**Table of density of states near the Fermi level, maximum shift of a host atom and defect formation energy for point defects in crystals that contain zinc**

We ran PBEsol calculations in GPAW on 8 point defects in crystals that contain zinc, and the table shows the resulting density of states near the Fermi level, maximum shift of a host atom and defect formation energy.

| crystal | crystal structure | defect | DOS within 0.4 eV of the Fermi level (states/eV per atom) | max. shift of a host atom (Å) | defect formation energy (eV) |
|---|---|---|---|---|---|
| ScZn | CsCl type | Zn vacancy, cell of 31 atoms | 0.93 | 0.06 | 0.928 |
| ZnGeAs2 | R3m | Li interstitial, cell of 29 atoms | 0.17 | 0.07 | -0.850 |
| MgZn2 | cubic Laves | Zn vacancy, cell of 23 atoms | 0.28 | 0.08 | 0.412 |
| ZnPd | P4/mmm | Zn-on-Pd antisite, cell of 32 atoms | 0.29 | 0.08 | 0.168 |
| ZnCu2PbS4 | I-4 | Zn vacancy, cell of 31 atoms | 0.39 | 0.13 | 2.347 |
| NaZn13 | Fm-3c | Zn vacancy (10-fold site), cell of 27 atoms | 0.24 | 0.16 | 1.082 |
| LiZn | CsCl type | Zn vacancy, cell of 31 atoms | 0.30 | 0.20 | 0.373 |
| ZnSnTeC | R3m | Te-on-Zn antisite, cell of 28 atoms | 0.25 | 0.80 | 2.735 |

The density of states near the Fermi level ranges from 0.17 states/eV per atom for the Li interstitial in ZnGeAs2 up to 0.93 states/eV per atom for the Zn vacancy in ScZn. In this table the defect formation energy and the density of states near the Fermi level show no clear relation to each other. The defect energies are for neutral defects, with the atoms exchanged with the pure elements.